# Bulk modulus and formation energy for a set of crystals of four elements

The table lists bulk modulus and formation energy for 11 crystals of four elements, calculated with MACE-MPA-0 in MACE.

| crystal | bulk modulus (GPa) | formation energy (eV/atom) |
|---|---|---|
| Ba3ZrTi2O9 (P-3m1) | 157.2 | -3.2712 |
| SiPbB2O6 (R-3) | 142.9 | -2.3942 |
| SiGe2SnO8 (Imm2) | 211.3 | -1.9809 |
| ScIn3Cu4O8 (P2/m) | 112.0 | -1.5721 |
| YSc2GaN4 (I4/mmm) | 176.1 | -1.3141 |
| Zr4CuAuSe8 (F-43m) | 68.6 | -1.0715 |
| ScAl5In2N8 (P2/m) | 220.8 | -0.8572 |
| CaCdPtSn (Amm2) | 62.4 | -0.6830 |
| KYMgN2 (P-4m2) | 43.3 | -0.6152 |
| NaCu3SO (R3m) | 45.1 | -0.5462 |
| TaWCN (Cm) | 361.1 | -0.4188 |

The highest formation energy belongs to TaWCN, at -0.4188 eV/atom, and the lowest formation energy to Ba3ZrTi2O9, at -3.2712 eV/atom. No consistent trend links formation energy and bulk modulus in these data.